## Minimum direct gap and lattice parameter a for crystals of space group R-3m that contain nitrogen

The following values are calculated, not measured: minimum direct gap and lattice parameter a for 7 crystals of space group R-3m that contain nitrogen, obtained with LDA in ABINIT. The mean atomic mass is not a result of the calculations. It follows directly from the formula.

```
crystal,minimum direct gap (eV),mean atomic mass (u),a (Å)
AlBN2,3.7,16.5,2.65
GaAlN2,3.0,31.2,2.90
ScAlN2,2.5,25.0,3.00
InAlN2,2.4,42.5,3.05
YScIn2N4,2.2,52.4,3.30
ScAlIn2N4,2.0,44.7,3.14
ScGaIn2N4,1.5,50.0,3.17
```

On the whole, the lattice parameter a follows the mean atomic mass: where the mean atomic mass is higher, the lattice parameter a is usually larger too. An exception is GaAlN2: its mean atomic mass (31.2 u) is higher than that of ScAlN2 (25.0 u), yet its lattice parameter a (2.90 Å) is smaller than that of ScAlN2 (3.00 Å). For the 4 crystals that contain indium, the lattice parameter a averages 3.17 Å. The remaining crystals average 2.85 Å.